# Calculated densities of states near the Fermi level of crystals of three elements

Given: the densities of states near the Fermi level of 14 crystals of three elements, as calculated with HSE06 in the unnamed plane-wave code. Structures: relaxed with r2SCAN before the calculations reported here. The mean atomic mass is not a calculated result. It follows from the formula.

| crystal | structure | mean atomic mass (u) | DOS within 0.2 eV of the Fermi level (states/eV per atom) |
|---|---|---|---|
| TaPt2Mo5 | P-4m2 | 131.36 | 0.69 |
| Ti3Ru2Mo | P4/mmm | 73.62 | 0.54 |
| Nb3AlCu2 | P4/mmm | 72.13 | 0.52 |
| Zr3AlIn2 | P4/mmm | 88.38 | 0.51 |
| TiNbN2 | Pmm2 | 42.20 | 0.44 |
| CuPtMo2 | Pmm2 | 112.63 | 0.43 |
| YPt2Ge2 | P4/nmm | 124.87 | 0.41 |
| TiCuW | P4/nmm | 98.42 | 0.40 |
| Ta2AlC | P6_3/mmc | 100.22 | 0.28 |
| TaNb3C4 | Pm-3m | 63.46 | 0.28 |
| Al3CuRu2 | P4/mmm | 57.77 | 0.21 |
| AlCuPd2 | P4/mmm | 75.84 | 0.17 |
| ScWO4 | Cmmm | 48.80 | 0.09 |
| Cu2SiTe3 | Imm2 | 89.66 | 0.04 |

In this table, mean atomic mass and density of states near the Fermi level show no clear relation. Compare Zr3AlIn2 (mean atomic mass 88.38 u, density of states near the Fermi level 0.51 states/eV per atom) with Cu2SiTe3 (mean atomic mass 89.66 u, density of states near the Fermi level 0.04 states/eV per atom): close in mean atomic mass, clearly apart in density of states near the Fermi level.

Split the table: 3 crystals contain molybdenum, with a mean density of states near the Fermi level of 0.55 states/eV per atom. The others average 0.30 states/eV per atom. TaPt2Mo5 has the highest density of states near the Fermi level in the table, 0.69 states/eV per atom. Cu2SiTe3 has the lowest density of states near the Fermi level, 0.04 states/eV per atom.